The table below collects the formation energy, mean nearest-neighbour distance and density of states near the Fermi level of 11 crystals of three elements, all of them calculated with r2SCAN+rVV10 in the unnamed code.

```
crystal	structure	formation energy (eV/atom)	mean nearest-neighbour distance (Å)	DOS within 0.2 eV of the Fermi level (states/eV per atom)
NiSbS3	C2/m	-0.22	2.34	0.42
Ga2Fe2O5	P-3m1	-1.70	1.93	0.25
SiSnTe	P4/nmm	0.21	2.89	0.38
Cr3Fe3Ir2	P-6m2	0.25	2.45	0.98
CdSnSe2	P-6m2	-0.33	2.66	0.20
TiTaRu2	P2/m	-0.20	2.64	0.75
CdSnTe2	P-6m2	-0.15	2.86	0.23
ScZnNi	Cmcm	-0.49	2.54	0.56
ZnSnN2	P-6m2	0.68	1.98	0.23
ScPdSi	P-62m	-1.03	2.60	0.52
Al2CoIr	Heusler	-0.79	2.52	0.40
```

Of the crystals listed, SiSnTe has the largest mean nearest-neighbour distance, 2.89 Å, and Ga2Fe2O5 the smallest, at 1.93 Å. In this table the formation energy does not follow the mean nearest-neighbour distance in any evident manner.